Results for oxygen interstitials: density of states near the Fermi level, maximum shift of a host atom and defect formation energy

Each of the 16 oxygen interstitials in the table was calculated with PBEsol in Quantum ESPRESSO 7.5, and the columns give the resulting density of states near the Fermi level, maximum shift of a host atom and defect formation energy.

| crystal | crystal structure | defect | DOS within 0.4 eV of the Fermi level (states/eV per atom) | max. shift of a host atom (Å) | defect formation energy (eV) |
|---|---|---|---|---|---|
| Cu | fcc | O interstitial, cell of 28 atoms | 0.27 | 0.2 | 0.43 |
| W3Mo2N5 | P-6m2 | O interstitial, cell of 41 atoms | 0.44 | 0.3 | 0.70 |
| ZnCu2 | I4/mmm | O interstitial, cell of 28 atoms | 0.27 | 0.2 | 0.11 |
| TiNbC2 | P4/mmm | O interstitial, cell of 33 atoms | 0.30 | 0.3 | 1.65 |
| HfSi | Pnma | O interstitial, cell of 33 atoms | 0.32 | 0.2 | -1.82 |
| Zr3ZnCu2 | Fd-3m | O interstitial, cell of 25 atoms | 0.94 | 0.0 | -6.39 |
| Zr3Hf2NbN6 | P2/m | O interstitial, cell of 25 atoms | 0.28 | 0.4 | -0.13 |
| ZrZn | CsCl type | O interstitial, cell of 33 atoms | 0.49 | 0.4 | -3.71 |
| Zr3CN | R32 | O interstitial, cell of 31 atoms | 0.50 | 2.4 | -5.83 |
| Ti2N | P4_2/mnm | O interstitial, cell of 25 atoms | 0.48 | 0.1 | -3.70 |
| K | fcc | O interstitial, cell of 28 atoms | 0.69 | 0.6 | -3.20 |
| Ti4Si7Ge | C2 | O interstitial, cell of 25 atoms | 0.36 | 0.3 | -0.99 |
| ZrWCS | P-6m2 | O interstitial, cell of 33 atoms | 0.38 | 0.6 | -0.89 |
| ZrC | rock salt | O interstitial, cell of 33 atoms | 0.16 | 0.1 | 0.56 |
| TiB2 | P6/mmm | O interstitial, cell of 25 atoms | 0.18 | 0.2 | 2.47 |
| LiTi2O4 | spinel | O interstitial, cell of 29 atoms | 0.23 | 1.1 | -0.45 |

Of all entries, the O interstitial in TiB2 has the highest defect formation energy, 2.47 eV, and the O interstitial in Zr3ZnCu2 the lowest, -6.39 eV. The defect formation energy generally runs against the density of states near the Fermi level: a higher density of states near the Fermi level mostly comes with a lower defect formation energy. The O interstitial in W3Mo2N5 has a higher density of states near the Fermi level than the O interstitial in LiTi2O4 (0.44 states/eV per atom against 0.23 states/eV per atom), yet its defect formation energy is higher: 0.70 eV against -0.45 eV. Averaged over the 3 crystals that contain zinc, the defect formation energy is -3.33 eV, compared with -0.86 eV for the rest.